# Calculated gap between filled and empty levels, maximum shift of a host atom and outward shift of the neighbours of point defects in crystals that contain sulfur

For 9 point defects in crystals that contain sulfur, the gap between filled and empty levels, maximum shift of a host atom and outward shift of the neighbours were calculated with rev-vdW-DF2 using VASP 6.6.1. The results are given below.

```
crystal,crystal structure,defect,gap between filled and empty levels (eV),max. shift of a host atom (Å),mean outward shift of neighbours (Å)
Sn2SeS3,Cm,"S-on-Se antisite (site 2 of 2), cell of 24 atoms",0.96,0.028,-0.02
WMoTe2SeS,Cm,"Se-on-S antisite (site 1 of 2), cell of 24 atoms",0.66,0.030,0.03
ZrSeS,P3m1,"S-on-Se antisite, cell of 27 atoms",0.53,0.024,-0.02
MoSeS,P-6m2,"Se-on-S antisite, +2% biaxial strain in the (0001) plane, cell of 24 atoms",0.50,0.028,0.03
W2Te2SeS,P3m1,"S-on-Te antisite (site 1 of 2), cell of 24 atoms",0.41,0.061,-0.06
GeSb2S4,R3m,"Sb-on-Ge antisite, cell of 28 atoms",0.00,0.074,0.04
In2SeS,P-3m1,"In-on-S antisite, cell of 32 atoms",0.00,0.215,0.00
MoS2,R3m,"Mo vacancy, −1% biaxial strain in the (0001) plane, cell of 35 atoms",0.00,0.040,-0.01
In4Se3S,P3m1,"In vacancy (site 4 of 4), cell of 31 atoms",0.00,1.185,0.04
```

Across the table, the gap between filled and empty levels generally falls as the maximum shift of a host atom rises. The tendency does not hold for the S-on-Se antisite in Sn2SeS3 and the S-on-Se antisite in ZrSeS. The maximum shift of a host atom of the S-on-Se antisite in Sn2SeS3 is larger, 0.028 Å against 0.024 Å, but its gap between filled and empty levels, 0.96 eV, is larger than that of the S-on-Se antisite in ZrSeS, 0.53 eV.